Crystals of three elements and their net spin moment per atom and volume per atom

The net spin moment per atom and volume per atom of 13 crystals of three elements were computed with PBE in VASP. The table collects the results. Unlike the other columns, the mean atomic mass comes from the formula, not from the calculations.

```
crystal,mean atomic mass (u),net moment per atom (μB),volume per atom (Å³)
V5SiB2 (I4/mcm),38.05,0.0,11.24
Y4Co7Ge6 (Im-3m),70.82,0.0,15.79
SrGdCu10 (P6/mmm),73.36,0.6,15.77
TmFe2Ge2 (I4/mmm),85.18,0.7,16.24
MnCr2As (I-4),58.46,0.2,12.92
LuAl2Fe3 (P-62m),66.08,0.8,15.16
Cr22WC6 (Fm-3m),48.27,0.0,10.25
LaNiB2 (P4_1),54.81,0.0,15.28
Y5Co2Sb (I4/mcm),85.52,0.0,24.32
Mn3GeC2 (P6_3/mmc),43.58,0.0,10.26
Al2CoO4 (spinel),25.27,0.0,9.72
Y3Fe6Si2 (Im-3m),59.81,0.9,15.64
CrCdO2 (Cmmm),49.10,0.1,12.83
```

The largest volume per atom in the table is that of Y5Co2Sb, 24.32 Å³. The smallest is that of Al2CoO4, 9.72 Å³. There is a tendency for the volume per atom to increase with the mean atomic mass. The tendency does not hold for Cr22WC6 and V5SiB2. Although the mean atomic mass of Cr22WC6 is higher (48.27 u against 38.05 u), its volume per atom is smaller (10.25 Å³ against 11.24 Å³).